For each of 10 point defects in crystals that contain manganese, the defect formation energy, maximum atomic spin moment and gap between filled and empty levels were calculated using PBE as implemented in VASP, and the results are collected in the following table.

| crystal | crystal structure | defect | defect formation energy (eV) | max. spin moment of an atom (μB) | gap between filled and empty levels (eV) |
|---|---|---|---|---|---|
| MnSiO4 | Cmmm | Mn vacancy, cell of 35 atoms | 8.8 | 2.6 | 0.000 |
| LiMnO2 | Pmmn | Li-on-Mn antisite, cell of 32 atoms | 0.0 | 3.4 | 0.318 |
| SrMn2O4 | I4_1/a | O vacancy (site 2 of 2), cell of 27 atoms | 3.7 | 3.8 | 0.551 |
| MnS | I-4m2 | O interstitial, cell of 33 atoms | −1.4 | 4.0 | 0.218 |
| MnCr2S4 | spinel | Mn vacancy, cell of 27 atoms | 1.6 | 4.1 | 0.000 |
| Sc2MnSe4 | spinel | Sc vacancy, cell of 27 atoms | 6.0 | 4.1 | 0.000 |
| V2MnFeO7 | C2 | O vacancy (site 2 of 4), cell of 32 atoms | 4.2 | 4.3 | 0.000 |
| MnSnO3 | R-3 | Mn interstitial, cell of 41 atoms | 2.9 | 4.4 | 0.000 |
| Mg4MnO5 | R-3m | O vacancy (site 3 of 3), cell of 39 atoms | 6.6 | 4.4 | 0.241 |
| Na4Li2MnCl8 | I4/mmm | Li-on-Na antisite, cell of 30 atoms | 0.0 | 4.5 | 2.466 |

The gap between filled and empty levels and the maximum atomic spin moment do not appear to be correlated in any obvious way for these crystals. Defect energies are reported for neutral defects, with atoms exchanged with the pure elements.